Crystals of three elements: effective electron mass and band gap

The table lists 11 crystals of three elements with their effective electron mass and band gap. All values were calculated with r2SCAN in GPAW 26.7.0.

```
crystal   structure  electron mass (mₑ)  band gap (eV)
V2Mn2O7        C2/m               1.398            0.5
YNbO4          Cmmm               0.889            2.7
SiGeO4        P-6m2               0.539            5.0
LuYO3      P6_3/mmc               0.407            3.6
Al4CO4       Cmc2_1               0.397            4.4
Rb2PtC2       P-3m1               0.305            1.2
Al4As3P        Pmm2               0.304            1.7
RbLiSe       P4/nmm               0.286            2.9
Al3P2N         P3m1               0.211            0.6
GaInO3          R32               0.208            2.3
Zn8Se3S5       P3m1               0.172            2.0
```

The largest band gap belongs to SiGeO4, with 5.0 eV. The smallest band gap belongs to V2Mn2O7, with 0.5 eV. There is no clear link between band gap and effective electron mass in this table. 6 crystals in the table contain oxygen. Their mean band gap is 3.1 eV. The rest average 1.7 eV.